This table holds band gap, mean nearest-neighbour distance and electron affinity of 9 films with (010) faces that contain phosphorus. Each value is a PBE result from the unnamed code.

```
crystal          crystal structure    film  band gap (eV)  mean nearest-neighbour distance (Å)  electron affinity (eV)
Ba3P4(010)                    Fdd2  18.3 Å          0.451                               2.6556                    2.39
AlTlAsP(010)                    Pm  18.7 Å          0.579                               2.4674                    4.40
Al6SbAs3P2(010)                 Cm   6.1 Å          0.849                               2.4013                    4.45
In4As2PN(010)                   Cm   6.2 Å          0.640                               2.3814                    4.39
Al2GaAsP2(010)                Imm2  11.8 Å          1.070                               2.3801                    4.24
AlGaIn2P4(010)                  Cm   4.0 Å          1.966                               2.3674                    3.64
AlGa2P3(010)                  Imm2   5.8 Å          0.470                               2.3593                    5.11
Al2Ga2AsP3(010)                 Cm   3.9 Å          1.993                               2.3228                    3.72
MgGeP2(010)                 Pna2_1   4.1 Å          1.587                               2.3026                    4.14
```

2.6556 Å for Ba3P4(010) is the largest mean nearest-neighbour distance listed. The smallest is 2.3026 Å, for MgGeP2(010). Crystals with a larger mean nearest-neighbour distance mostly have a smaller band gap. Against the trend, Al6SbAs3P2(010) has a larger mean nearest-neighbour distance than AlGa2P3(010), 2.4013 Å against 2.3593 Å, and a band gap that is larger, 0.849 eV against 0.470 eV. With mean nearest-neighbour distance values of 2.3814 Å and 2.3674 Å, In4As2PN(010) and AlGaIn2P4(010) are almost alike. In band gap they are not: 0.640 eV against 1.966 eV.